## Crystals of space group Amm2: mean nearest-neighbour distances

Calculations with PBE+D3(BJ) in GPAW give the mean nearest-neighbour distances for the 7 crystals of space group Amm2 in the table below. The mean atomic mass column is read off the formula of each crystal and was not calculated.

```
crystal     mean atomic mass (u)  mean nearest-neighbour distance (Å)
LaCeTe6                   130.58                                 3.15
ZrHf2SiSe8                 92.34                                 2.52
MgHg3S4                    94.29                                 2.50
In2W2PC                   106.72                                 2.42
MgZn2CdO4                  41.43                                 2.00
B5SbP6                     30.14                                 1.90
AlB5P3N3                   18.00                                 1.62
```

There is a tendency for the mean atomic mass and the mean nearest-neighbour distance to rise together: crystals with a higher mean atomic mass usually have a larger mean nearest-neighbour distance. In2W2PC and ZrHf2SiSe8 go against the tendency. Although the mean atomic mass of In2W2PC is higher (106.72 u versus 92.34 u), its mean nearest-neighbour distance is smaller than that of ZrHf2SiSe8 (2.42 Å versus 2.52 Å). The mean nearest-neighbour distance ranges from 1.62 Å for AlB5P3N3 up to 3.15 Å for LaCeTe6.